Results for crystals that contain barium: mean nearest-neighbour distance, band gap and effective electron mass

With r2SCAN+rVV10 in VASP, the mean nearest-neighbour distance, band gap and effective electron mass were calculated for 7 crystals that contain barium, and the table collects the results. The column of mean atomic mass is derived from the formula rather than calculated.

| crystal | structure | mean nearest-neighbour distance (Å) | band gap (eV) | mean atomic mass (u) | electron mass (mₑ) |
|---|---|---|---|---|---|
| BaZrO3 | I4/mcm | 2.2591 | 3.74 | 55.31 | 0.516 |
| Ba2TiPbO6 | P4mm | 2.1443 | 1.44 | 62.57 | 0.407 |
| BaSc2B2O7 | R32 | 1.6193 | 4.46 | 30.07 | 0.636 |
| BaSrHf2O6 | Cmmm | 2.2102 | 4.20 | 67.79 | 0.484 |
| Ba2TiPbO6 | P4/mmm | 2.1832 | 1.18 | 62.57 | 0.296 |
| BaSrTi2O6 | P4/mmm | 2.1343 | 2.19 | 41.67 | 0.612 |
| BaSrTi2O6 | P4mm | 2.0992 | 2.25 | 41.67 | 0.626 |

Of the crystals listed, BaSc2B2O7 has the largest effective electron mass, at 0.636 mₑ, and Ba2TiPbO6 (P4/mmm) the smallest effective electron mass, at 0.296 mₑ. Crystals with a larger effective electron mass tend to have a lower mean atomic mass. An exception is BaSrHf2O6: its effective electron mass is larger than that of Ba2TiPbO6 (P4/mmm) (0.484 mₑ against 0.296 mₑ), yet its mean atomic mass is higher (67.79 u against 62.57 u). Among the crystals, 3 contain strontium. Their mean effective electron mass is 0.574 mₑ, that of the others 0.464 mₑ. Some of these crystals exist only on paper, and calculations of this kind cannot show whether all of them can be made.